# Point defects in crystals that contain nickel: calculated change in volume per atom and distance to the site's neighbours

Using SevenNet at the SevenNet-l3i5 level, we calculated the change in volume per atom and distance to the site's neighbours of 10 point defects in crystals that contain nickel. The results are tabulated below.

```
crystal,crystal structure,defect,change in volume (%),mean distance to neighbours (Å)
NiSi,Pnma,12.5% Au,5.1,2.656
FeNiB2,Amm2,"Pd-doped, cell of 24 atoms",3.3,2.276
Fe2Co3Ni3,Fmmm,8.33% Al,0.9,2.526
FeCo3Ni3Pt,P-4m2,"Al-doped, cell of 32 atoms",0.8,2.601
ZnNi,P4/mmm,12.5% Fe,0.7,2.597
Al2NiO4,spinel,"Fe-doped, cell of 28 atoms",0.5,1.989
NiCuPd4Sn2,Pmmm,25% Pt,0.0,2.809
Ni2Si3,P6_3/mmc,"Co-doped, cell of 30 atoms",-0.1,2.338
Ni4Pd3,R-3m,8.33% Li,-0.8,2.692
NiF2,P4_2/mnm,"Li-doped, cell of 24 atoms",-1.4,2.051
```

Of the crystals listed, NiSi with 12.5% Au has the largest change in volume per atom (5.1 %) and Li-doped NiF2 the smallest (-1.4 %). There is no obvious connection between the distance to the site's neighbours and the change in volume per atom of these crystals.